**Calculated density of states near the Fermi level and mean nearest-neighbour distance for films that contain germanium**

What follows is a table of 11 films that contain germanium with their density of states near the Fermi level and mean nearest-neighbour distance. None of the values is measured. All were calculated at the PBEsol level using VASP.

```json
[
  {"crystal": "Ni2Ge(11-20)", "crystal structure": "P6_3/mmc", "film": "6.0 Å", "DOS within 0.2 eV of the Fermi level (states/eV per atom)": 0.710, "mean nearest-neighbour distance (Å)": 2.38},
  {"crystal": "V2W5Si5Ge3(100)", "crystal structure": "–", "film": "8 Å, V at the surface", "DOS within 0.2 eV of the Fermi level (states/eV per atom)": 0.691, "mean nearest-neighbour distance (Å)": 2.57},
  {"crystal": "ScAgGe(10-10)", "crystal structure": "P-62m", "film": "9.8 Å", "DOS within 0.2 eV of the Fermi level (states/eV per atom)": 0.607, "mean nearest-neighbour distance (Å)": 2.67},
  {"crystal": "WMoSi2Ge2(110)", "crystal structure": "C2/m", "film": "9.0 Å", "DOS within 0.2 eV of the Fermi level (states/eV per atom)": 0.495, "mean nearest-neighbour distance (Å)": 2.57},
  {"crystal": "Ge2Sn3Sb5(100)", "crystal structure": "–", "film": "15 Å, Ge at the surface", "DOS within 0.2 eV of the Fermi level (states/eV per atom)": 0.492, "mean nearest-neighbour distance (Å)": 2.93},
  {"crystal": "Ga2Pt2Ge(0001)", "crystal structure": "–", "film": "10 Å, Ge at the surface", "DOS within 0.2 eV of the Fermi level (states/eV per atom)": 0.477, "mean nearest-neighbour distance (Å)": 2.57},
  {"crystal": "Si4GeC(010)", "crystal structure": "Imm2", "film": "5.5 Å", "DOS within 0.2 eV of the Fermi level (states/eV per atom)": 0.321, "mean nearest-neighbour distance (Å)": 2.11},
  {"crystal": "Mg2Al3Cu2Ge(001)", "crystal structure": "–", "film": "14 Å, Ge at the surface", "DOS within 0.2 eV of the Fermi level (states/eV per atom)": 0.305, "mean nearest-neighbour distance (Å)": 2.51},
  {"crystal": "GeSb2Se4(11-20)", "crystal structure": "R-3m", "film": "9.7 Å", "DOS within 0.2 eV of the Fermi level (states/eV per atom)": 0.300, "mean nearest-neighbour distance (Å)": 2.54},
  {"crystal": "Mg4Ge3Sn2(111)", "crystal structure": "–", "film": "11 Å, Sn at the surface", "DOS within 0.2 eV of the Fermi level (states/eV per atom)": 0.195, "mean nearest-neighbour distance (Å)": 2.79},
  {"crystal": "Pt2SiGe(100)", "crystal structure": "Pmma", "film": "4.9 Å", "DOS within 0.2 eV of the Fermi level (states/eV per atom)": 0.181, "mean nearest-neighbour distance (Å)": 2.44}
]
```

If we set the mean nearest-neighbour distance against the density of states near the Fermi level, no clear pattern emerges for these crystals. Of all the crystals listed, Ge2Sn3Sb5(100) has the largest mean nearest-neighbour distance (2.93 Å) and Si4GeC(010) the smallest (2.11 Å). Compare V2W5Si5Ge3(100) with GeSb2Se4(11-20). The mean nearest-neighbour distance is almost equal (2.57 Å against 2.54 Å), while the density of states near the Fermi level is 0.691 states/eV per atom for the one and 0.300 states/eV per atom for the other.